None of the numbers in this table were measured. They are the formation energy and band gap of 9 crystals that contain selenium, computed with PBE in Quantum ESPRESSO 7.5. One column is different in kind: the mean atomic mass is simply worked out from the formula of each crystal.

| crystal | structure | formation energy (eV/atom) | band gap (eV) | mean atomic mass (u) |
|---|---|---|---|---|
| TiTlPSe5 | C2/m | -0.58 | 0.9 | 84.76 |
| Zn3Cd3TeSe3S2 | P31m | -0.63 | 0.8 | 80.17 |
| ZnSnTeSe | P4/mmm | -0.28 | 0.0 | 97.67 |
| Pb3SeS2 | I4/mmm | -0.55 | 0.4 | 127.45 |
| AlCuSeO | R3m | -0.90 | 0.0 | 46.37 |
| ZnCdTeSe | I-4m2 | -0.52 | 0.2 | 96.09 |
| CdHg5Se6 | C2 | -0.24 | 0.8 | 132.43 |
| Zn2SeS | F-43m | -0.75 | 1.4 | 60.45 |
| GaInAg2Se4 | Ama2 | -0.37 | 0.0 | 89.52 |

Of all the crystals in the table, CdHg5Se6 has the highest formation energy, at -0.24 eV/atom, and AlCuSeO has the lowest, at -0.90 eV/atom. Crystals with a higher mean atomic mass tend to have a higher formation energy as well. One exception is Pb3SeS2. Its mean atomic mass of 127.45 u is higher than the 89.52 u of GaInAg2Se4, but its formation energy, at -0.55 eV/atom, is lower than that of GaInAg2Se4, at -0.37 eV/atom.